**Crystals of space group P3_121: maximum zone-centre phonon frequency without LO shift, density and volume per atom**

Below you'll find the maximum zone-centre phonon frequency without LO shift, density and volume per atom of 6 crystals of space group P3_121. Everything was calculated in UPET at the PET-OMat-S+D3(BJ) level.

| crystal | max. phonon at Γ, no LO shift (cm⁻¹) | density (g/cm³) | volume per atom (Å³) |
|---|---|---|---|
| Te | 134 | 6.5 | 32.74 |
| Se | 207 | 5.2 | 25.28 |
| SiSe2 | 432 | 4.2 | 24.53 |
| SiO2 | 1129 | 2.6 | 12.65 |
| SiS2 | 540 | 2.5 | 20.76 |
| S | 455 | 2.3 | 22.96 |

The range of volume per atom runs from 12.65 Å³ for SiO2 up to 32.74 Å³ for Te. The ranking by volume per atom is the ranking by maximum zone-centre phonon frequency without LO shift turned upside down.

In the series SiO2 12.65 Å³, SiS2 20.76 Å³, SiSe2 24.53 Å³, one element moves down its group, and volume per atom increases every time. The 3 crystals that contain silicon have a mean volume per atom of 19.31 Å³, the rest 26.99 Å³.